Table of computed mean nearest-neighbour distance and electronic permittivity for crystals that contain oxygen

For 7 crystals that contain oxygen, the table reports the mean nearest-neighbour distance and electronic permittivity. All entries come from PBE calculations that we run in Quantum ESPRESSO 7.5.

| crystal | mean nearest-neighbour distance (Å) | electronic relative permittivity |
|---|---|---|
| BaTiO3 (Amm2) | 2.07 | 5.5 |
| ZrO2 (P4_2/mnm) | 2.12 | 5.1 |
| Ba2CaWO6 (I4/m) | 2.15 | 4.4 |
| Hf2SiSnO8 (I-4m2) | 1.85 | 4.2 |
| Si3SnO8 (C2/m) | 1.82 | 3.8 |
| BaO2 (I4/mmm) | 1.91 | 3.5 |
| CaSnB2O6 (R-3) | 1.55 | 3.3 |

The table spans mean nearest-neighbour distance values between 1.55 Å, for CaSnB2O6, and 2.15 Å, for Ba2CaWO6. The electronic permittivity and the mean nearest-neighbour distance follow a common trend: where the electronic permittivity is higher, the mean nearest-neighbour distance is usually larger too. BaTiO3 and Ba2CaWO6 illustrate a departure: the electronic permittivity is 5.5 for BaTiO3 and 4.4 for Ba2CaWO6, but the mean nearest-neighbour distance of BaTiO3 (2.07 Å) is smaller than that of Ba2CaWO6 (2.15 Å).